### Formation energy, density and mean nearest-neighbour distance for a set of crystals that contain palladium

The table lists the formation energy, density and mean nearest-neighbour distance of 9 crystals that contain palladium, calculated with PBEsol in Quantum ESPRESSO. Unlike the other columns, the mean atomic mass is determined by the formula alone and was not calculated.

```
crystal            formation energy (eV/atom)  mean atomic mass (u)  density (g/cm³)  mean nearest-neighbour distance (Å)
TiPd2 (I4/mmm)                         -0.645                 86.90              9.7                               2.6520
In3Pd2 (P-3m1)                         -0.508                111.46              9.5                               2.7365
In2Ag3Au2Pd3 (Pm)                      -0.094                126.65             12.4                               2.7607
VPd3 (I4/mmm)                          -0.272                 92.55             10.9                               2.6993
Rb2Pd3Se4 (Fddd)                       -0.700                 89.56              5.7                               2.7079
AlIn5Pd3 (P3m1)                        -0.424                102.26              8.2                               2.6875
Au5Pd3Sn8 (P-3m1)                      -0.344                140.86             11.0                               2.7599
NiPdSi (P6_3/mmc)                      -0.554                 64.40              8.7                               2.4092
NiPdGe2 (Pmc2_1)                       -0.428                 77.59              8.9                               2.3916
```

The largest mean nearest-neighbour distance in the table belongs to In2Ag3Au2Pd3 (2.7607 Å), the smallest mean nearest-neighbour distance to NiPdGe2 (2.3916 Å). Mean nearest-neighbour distance and mean atomic mass are positively correlated in this set: crystals whose mean nearest-neighbour distance is larger mostly have a higher mean atomic mass. Rb2Pd3Se4 and AlIn5Pd3 run counter to this tendency. With 2.7079 Å, Rb2Pd3Se4 has a larger mean nearest-neighbour distance than AlIn5Pd3 with 2.6875 Å, but a lower mean atomic mass: 89.56 u compared with 102.26 u.